**A look at surface energy and minimum direct gap in films with (100) faces**

For 8 films with (100) faces, we calculated the surface energy and minimum direct gap with LDA, using the unnamed code, and gathered the results in the table.

```
crystal	crystal structure	film	surface energy (J/m²)	minimum direct gap (eV)
Bi2SeO2(100)	I4/mmm	3.9 Å	0.56	1.49
Sc2SeS2(100)	I-4m2	3.8 Å	0.65	1.43
YBiTeO2(100)	I4mm	3.9 Å	0.79	1.59
CeO2(100)	I4_1/amd	4.2 Å	0.81	1.72
TiO2(100)	C2/m	11.5 Å	0.95	2.97
BaBiClO2(100)	Cmcm	8.7 Å	1.05	1.67
Sr2ZrTiO6(100)	I4/m	11.1 Å	1.29	3.07
SiGeN2O(100)	P2_1	4.8 Å	1.87	2.94
```

A higher surface energy mostly comes with a larger minimum direct gap. The trend does not hold for Sc2SeS2(100) and Bi2SeO2(100). With 0.65 J/m² against 0.56 J/m², Sc2SeS2(100) is the one whose surface energy is higher, but its minimum direct gap is smaller (1.43 eV against 1.49 eV).